## Computed formation energy and density for crystals that contain silicon

All entries in the table come from PBE calculations in SIESTA and give the formation energy and density of 16 crystals that contain silicon.

| crystal | formation energy (eV/atom) | density (g/cm³) |
|---|---|---|
| Ca2Si (P6_3/mmc) | -0.4728 | 2.28 |
| Si5Ge (Imm2) | 0.0105 | 2.77 |
| AlGaSiO (P3m1) | -0.5056 | 3.15 |
| MoSi2C3 (Imm2) | 0.2357 | 4.52 |
| CoNiSi4 (R-3m) | -0.4023 | 4.84 |
| HfTi3Si8 (Amm2) | -0.5598 | 5.05 |
| ZrTi2NbSi4 (Pmmm) | -0.4881 | 5.10 |
| NiRuSi4 (P4/nmm) | -0.2991 | 5.21 |
| MgSi2Ge2Sn3N8 (P1) | -0.3227 | 5.35 |
| VSiGe (F222) | -0.2403 | 6.03 |
| HfNiSi4 (R-3m) | -0.3343 | 6.14 |
| NiPdSi2 (Pmm2) | -0.4414 | 6.98 |
| CoNi3Si2Ge2 (Pm) | -0.3564 | 7.01 |
| WMo2Si6 (C222) | -0.3961 | 7.35 |
| Pd4Si3Ge (Cmc2_1) | -0.4910 | 7.74 |
| NiIrSiGe (Pmc2_1) | -0.3577 | 10.21 |

The table shows no clear relation between density and formation energy. The mean density is 6.73 g/cm³ among the 6 crystals that contain nickel and 4.93 g/cm³ among the rest. The highest density in the table belongs to NiIrSiGe (10.21 g/cm³), the lowest density to Ca2Si (2.28 g/cm³).